Using VASP and the PBE method, we computed the formation energy, density of states near the Fermi level, density and lattice parameter a for 12 crystals of space group Pmmm that contain boron, and the table gathers them in one place.

| crystal | formation energy (eV/atom) | DOS within 0.2 eV of the Fermi level (states/eV per atom) | density (g/cm³) | a (Å) |
|---|---|---|---|---|
| InGeB4 | 0.554 | 0.295 | 5.713 | 3.10 |
| VAlB4 | −0.353 | 0.323 | 4.148 | 2.98 |
| ScAlB4 | −0.448 | 0.237 | 3.453 | 3.10 |
| ScTaB4 | −0.886 | 0.112 | 7.888 | 3.10 |
| ScVB4 | −0.804 | 0.203 | 4.365 | 3.05 |
| TaAlB4 | −0.299 | 0.206 | 7.842 | 3.04 |
| TiAlB4 | −0.514 | 0.155 | 3.856 | 3.02 |
| LiGeB4 | 0.231 | 0.245 | 3.557 | 3.05 |
| CdGeB4 | 0.545 | 0.251 | 5.785 | 3.10 |
| Cr3GaB4 | −0.336 | 0.580 | 6.346 | 2.95 |
| HfAlB4 | −0.445 | 0.145 | 7.425 | 3.09 |
| NbAlB4 | −0.347 | 0.218 | 5.093 | 3.04 |

As a rule of thumb, the density of states near the Fermi level follows the formation energy here. A crystal whose formation energy is higher mostly has a density of states near the Fermi level that is higher. One exception is TaAlB4. Its formation energy of −0.299 eV/atom is higher than the −0.353 eV/atom of VAlB4, but its density of states near the Fermi level, at 0.206 states/eV per atom, is lower than that of VAlB4, at 0.323 states/eV per atom. In the series VAlB4 −0.353 eV/atom, NbAlB4 −0.347 eV/atom, TaAlB4 −0.299 eV/atom, only one element changes, moving down a group of the periodic table, and the formation energy rises at every step.